Using SevenNet 0.13.0 with SevenNet-l3i5, the mean nearest-neighbour distance, longitudinal speed of sound, elastic constant C13 and elastic constant C12 were calculated for 6 crystals that contain silicon. The table shows the results.

```
crystal           mean nearest-neighbour distance (Å)  longitudinal speed of sound (km/s)  C13 (GPa)  C12 (GPa)
LiAlSi (P4/nmm)                                  2.64                                 5.4       21.2       16.9
Si3Sn4C (P3m1)                                   2.42                                 4.4       35.8       40.2
Si3Ge (P-4m2)                                    2.38                                 6.9       61.8       45.6
NiIrSi4 (R-3m)                                   2.38                                 4.8      144.4      113.9
VInSi2O8 (I-4m2)                                 1.71                                 7.7      121.2      134.6
FeSi2 (P4/mmm)                                   2.35                                 7.5      159.7      160.2
```

In most cases, a crystal with a higher elastic constant C12 has a smaller mean nearest-neighbour distance. Against this tendency, FeSi2 has a higher elastic constant C12 than VInSi2O8 (160.2 GPa against 134.6 GPa) and still a larger mean nearest-neighbour distance (2.35 Å against 1.71 Å). Looking at the mean nearest-neighbour distance column, the largest value belongs to LiAlSi (2.64 Å) and the smallest to VInSi2O8 (1.71 Å).